## Survey of elastic constant C33, elastic constant C44, Debye temperature and Young's modulus across crystals that contain antimony

Calculations with MACE-MPA-0 in MACE give the elastic constant C33, elastic constant C44, Debye temperature and Young's modulus of 9 crystals that contain antimony. The table collects the results.

| crystal | structure | C33 (GPa) | C44 (GPa) | elastic Debye temperature (K) | Young's modulus (GPa) |
|---|---|---|---|---|---|
| YSb5O12 | R-3m | 143.2 | 37 | 405 | 128.88 |
| Al4SbAsP2 | R3m | 139.9 | 31 | 377 | 89.56 |
| Al4B4Sb5As3 | P3m1 | 152.2 | 28 | 305 | 80.95 |
| Al2Ga6SbAs7 | P3m1 | 136.4 | 26 | 291 | 79.80 |
| TiMnSb2 | P-3m1 | 83.4 | 74 | 275 | 89.98 |
| Ga5SbAs4 | R3m | 114.1 | 25 | 267 | 72.80 |
| SnSbPS6 | R3 | 47.7 | 16 | 253 | 46.28 |
| Be2GeSnSb4 | I-4 | 85.5 | 33 | 239 | 64.96 |
| AlGaIn2Sb4 | P-42m | 63.6 | 29 | 209 | 54.03 |

Of all entries, YSb5O12 has the highest Young's modulus (128.88 GPa). At the other end stands SnSbPS6, with 46.28 GPa. Crystals with a higher Young's modulus tend to have a higher Debye temperature as well. The rule is not strict. Not every pair follows this. TiMnSb2 has a Young's modulus of 89.98 GPa, and Al4B4Sb5As3 one of 80.95 GPa. The Debye temperature of TiMnSb2 is lower, however, at 275 K compared with 305 K. Compare Al4SbAsP2 and TiMnSb2. Their Young's modulus is nearly the same, 89.56 GPa and 89.98 GPa. Their Debye temperature, however, differs clearly: 377 K and 275 K.